The following table holds the formation energy, effective hole mass, effective electron mass and minimum direct gap of 9 crystals of three elements. The values come from calculations in VASP 6.6.1 with MS1.

| crystal | formation energy (eV/atom) | hole mass (mₑ) | electron mass (mₑ) | minimum direct gap (eV) |
|---|---|---|---|---|
| MgGeN2 (I-42d) | -0.628 | 0.591 | 0.2 | 3.1 |
| BeGeN2 (I-42d) | -0.703 | 0.545 | 0.4 | 3.8 |
| SrAg2Te2 (P-3m1) | -0.782 | 0.217 | 0.1 | 1.1 |
| MgZn3Se4 (P3m1) | -0.839 | 0.359 | 0.1 | 1.9 |
| TiZnN2 (I-42d) | -0.852 | 0.962 | 0.7 | 2.8 |
| SrAg2Se2 (P-3m1) | -0.895 | 0.283 | 0.1 | 0.9 |
| SrAg2S2 (P-3m1) | -0.910 | 0.463 | 0.2 | 1.2 |
| LaAlSe3 (R-3c) | -1.403 | 0.355 | 0.7 | 1.0 |
| Ba3Ga2O6 (I4/mmm) | -2.419 | 1.220 | 0.3 | 1.8 |

The minimum direct gap is largest for BeGeN2, at 3.8 eV, and smallest for SrAg2Se2, at 0.9 eV. As a tendency, the crystals with the larger effective hole masses also have the larger minimum direct gaps. Compared with BeGeN2, Ba3Ga2O6 has a larger effective hole mass (1.220 mₑ against 0.545 mₑ) but a minimum direct gap that is smaller (1.8 eV against 3.8 eV). This pair runs against the tendency. The series SrAg2S2 1.2 eV, SrAg2Se2 0.9 eV, SrAg2Te2 1.1 eV varies a single element down its group. The minimum direct gap rises at some steps and falls at others. Averaged over the 3 crystals that contain nitrogen, the minimum direct gap is 3.2 eV. For the remaining crystals it is 1.3 eV.